For 6 crystals that contain tantalum, the density and volume per atom were calculated with revPBE+D3(BJ) using the unnamed plane-wave code, and the results are gathered in the following table. The mean atomic mass listed in the table is not a result of the calculations but follows directly from the chemical formula.

| crystal | mean atomic mass (u) | density (g/cm³) | volume per atom (Å³) |
|---|---|---|---|
| TaN (P6/mmm) | 97.5 | 14.30 | 11.32 |
| TaN (P-62m) | 97.5 | 14.46 | 11.19 |
| TaN (rock salt) | 97.5 | 15.50 | 10.44 |
| Ta2O5 (P2/m) | 63.1 | 7.49 | 14.00 |
| TaC (rock salt) | 96.5 | 14.72 | 10.88 |
| TaSi2 (P6_422) | 79.0 | 9.44 | 13.91 |

The ranking of these crystals by volume per atom is the exact reverse of their ranking by density, with no exception. The largest volume per atom in the table is found for Ta2O5, namely 14.00 Å³, and the smallest for TaN (rock salt), namely 10.44 Å³. Averaging the volume per atom separately gives 10.98 Å³ for the 3 crystals that contain nitrogen and 12.93 Å³ for the rest of the table.